This table gives calculated elastic constant C11, elastic constant C13 and elastic constant C12 for 8 crystals that contain lanthanum. The method is MACE-MPA-0+D3(BJ), and the calculations were done in MACE 0.3.16.

| crystal | C11 (GPa) | C13 (GPa) | C12 (GPa) |
|---|---|---|---|
| LaAlTe3 (P3m1) | 40.9 | 12 | 17.4 |
| LaYS3 (P3m1) | 101.9 | 58 | 69.9 |
| CsLaAu4O8 (I-4) | 125.3 | 80 | 68.2 |
| La2TiBiO6 (R3) | 173.2 | 69 | 122.7 |
| LaScAl2O6 (P-3m1) | 194.4 | 138 | 119.8 |
| LaYSc2O6 (P-3m1) | 219.4 | 110 | 114.6 |
| La2TiPbO6 (R-3) | 232.7 | 53 | 130.6 |
| LaScAl2O6 (R3) | 371.4 | 91 | 135.8 |

As a rule here, the elastic constant C11 is higher in crystals whose elastic constant C12 is higher. La2TiBiO6 and LaYSc2O6 go against this. Although La2TiBiO6 has the higher elastic constant C12 of the two (122.7 GPa and 114.6 GPa), its elastic constant C11 of 173.2 GPa is lower than the 219.4 GPa of LaYSc2O6. The elastic constant C12 is highest for LaScAl2O6 (R3), at 135.8 GPa, and lowest for LaAlTe3, at 17.4 GPa. Taken as a group, the 3 crystals that contain scandium have a mean elastic constant C12 of 123.4 GPa. The remaining crystals have a mean of 81.8 GPa.